**Elastic constant C12, density, lattice parameter a and elastic constant C44 for a set of crystals with the fcc structure**

Set out below are the elastic constant C12, density, lattice parameter a and elastic constant C44 of 10 crystals with the fcc structure. Every value was calculated with UPET, using PET-OMat-S.

| crystal | C12 (GPa) | density (g/cm³) | a (Å) | C44 (GPa) |
|---|---|---|---|---|
| Cu | 129 | 8.96 | 3.612 | 78 |
| Ru | 226 | 12.14 | 3.810 | 230 |
| Tc | 196 | 11.23 | 3.869 | 168 |
| Si | 93 | 3.19 | 3.882 | 14 |
| Re | 256 | 20.47 | 3.924 | 195 |
| Sc | 42 | 3.03 | 4.620 | 32 |
| Sb | 61 | 7.38 | 4.785 | 5 |
| Sn | 44 | 7.04 | 4.820 | 12 |
| Er | 32 | 9.13 | 4.955 | 28 |
| Cs | 2 | 1.90 | 7.750 | 0 |

On the whole, crystals with a higher elastic constant C44 also have a higher elastic constant C12, though the tendency is not without exceptions. Compare Er with Sb. With 28 GPa against 5 GPa, Er has a higher elastic constant C44, yet its elastic constant C12 of 32 GPa is lower than the 61 GPa of Sb. At 230 GPa, the elastic constant C44 of Ru is the highest in the table, whereas that of Cs, at 0 GPa, is the lowest.